# Density, mean nearest-neighbour distance and formation energy computed for crystals that contain copper

I calculated the density, mean nearest-neighbour distance and formation energy of 14 crystals that contain copper with LDA, using SIESTA 5.4.2, and the values are collected in the table below.

\begin{tabular}{lrrrr}
\hline
crystal & structure & density (g/cm³) & mean nearest-neighbour distance (Å) & formation energy (eV/atom) \\
\hline
LiCu2F4 & spinel & 4.602 & 1.944 & -1.955 \\
MgCuPCl & R3m & 3.608 & 2.366 & -0.753 \\
AlGaCu2Se4 & I-4 & 5.228 & 2.399 & -0.491 \\
AlCuRu & half-Heusler & 7.349 & 2.414 & 0.294 \\
CaCuS2 & P4/mmm & 3.720 & 2.432 & -1.185 \\
Al3CoNiCu & Amm2 & 6.269 & 2.442 & -0.547 \\
In2Ni3Cu3Sb2 & Pmm2 & 8.939 & 2.472 & 0.040 \\
InCoNiCu & F-43m & 9.843 & 2.531 & 0.178 \\
CuIrAs2I2 & P2\_1/c & 8.796 & 2.536 & -0.122 \\
CaZn3Cu2 & Cmmm & 6.699 & 2.560 & -0.206 \\
Al2CuAgTe4 & P1 & 5.410 & 2.565 & -0.181 \\
Cu2Sn & cubic Laves & 9.223 & 2.645 & 0.052 \\
CuAg2Sn & P3m1 & 9.689 & 2.703 & 0.210 \\
In4CuAg6Au & Cm & 10.882 & 2.826 & -0.058 \\
\hline
\end{tabular}

Of all the crystals here, In4CuAg6Au has the largest mean nearest-neighbour distance, 2.826 Å, and LiCu2F4 the smallest mean nearest-neighbour distance, 1.944 Å. As far as I can see, density and mean nearest-neighbour distance tend to rise together here. I'd point out In2Ni3Cu3Sb2 and Al2CuAgTe4 as a counterexample. In2Ni3Cu3Sb2 has a density of 8.939 g/cm³ and Al2CuAgTe4 one of 5.410 g/cm³, while their mean nearest-neighbour distances are 2.472 Å and 2.565 Å, so the mean nearest-neighbour distance of In2Ni3Cu3Sb2 is smaller. Whether all these crystals can be made is not something these calculations reveal, and some of them exist only on paper.